For 12 crystals that contain copper the densities of states near the Fermi level were computed with LDA, using GPAW 26.7.0, and the results are listed below. The atomic positions and cell shapes were taken from a prior PBE relaxation. Keep in mind that the average atomic mass is simply worked out from the formula and involves no calculation of the crystal.

| crystal | structure | DOS within 0.2 eV of the Fermi level (states/eV per atom) | mean atomic mass (u) |
|---|---|---|---|
| CoCuSe2 | P3m1 | 0.969 | 70.11 |
| ZnCuO2 | P3m1 | 0.692 | 40.23 |
| FeCu3 | P4/mmm | 0.635 | 61.62 |
| TiCoCuPd | P4mm | 0.452 | 69.19 |
| NiCuAg4Sn2 | Pm | 0.394 | 98.89 |
| CuAg5Bi2 | Pmm2 | 0.390 | 127.61 |
| Cu2AgPd3Sn2 | Pm | 0.388 | 98.96 |
| Al4CuPt | I422 | 0.388 | 61.09 |
| Al2CuRh | P4/mmm | 0.306 | 55.10 |
| Al2Cu3Ag3 | R-3m | 0.268 | 71.03 |
| Al5Cu4Pt | C2/m | 0.236 | 58.42 |
| InCuH2O2 | P-4m2 | 0.118 | 35.40 |

The density of states near the Fermi level is highest for CoCuSe2, with 0.969 states/eV per atom, and lowest for InCuH2O2, with 0.118 states/eV per atom. For these crystals, knowing the density of states near the Fermi level does not help much in guessing the mean atomic mass.